**Crystals of space group Pm compared by minimum direct gap and mean nearest-neighbour distance**

Calculations with r2SCAN in VASP give the minimum direct gap and mean nearest-neighbour distance shown here. The set holds 9 crystals of space group Pm.

```
crystal      minimum direct gap (eV)  mean nearest-neighbour distance (Å)
GaIn3As3P                        0.4                                2.523
Zn5HgSe6                         1.1                                2.466
Zn5HgTe6                         1.2                                2.657
ZrWO5                            1.3                                1.897
Zn5HgS6                          1.8                                2.345
Ge5SnN8                          2.0                                1.849
ScGa3N4                          2.6                                1.961
HfSi5N8                          3.5                                1.748
Na2AsPH8O10                      5.1                                1.276
```

Minimum direct gap and mean nearest-neighbour distance tend to move in opposite directions. Where the minimum direct gap is larger, the mean nearest-neighbour distance is mostly smaller. One exception is Zn5HgTe6 compared with GaIn3As3P. The minimum direct gap of Zn5HgTe6 is larger (1.2 eV against 0.4 eV). Its mean nearest-neighbour distance, 2.657 Å, is still larger than the 2.523 Å of GaIn3As3P. Compare the two ends. Na2AsPH8O10 shows the largest minimum direct gap, 5.1 eV. GaIn3As3P shows the smallest minimum direct gap, 0.4 eV. In the series Zn5HgS6 1.8 eV, Zn5HgSe6 1.1 eV, Zn5HgTe6 1.2 eV, only one element is replaced, down the same group. The minimum direct gap goes up at some steps and down at others.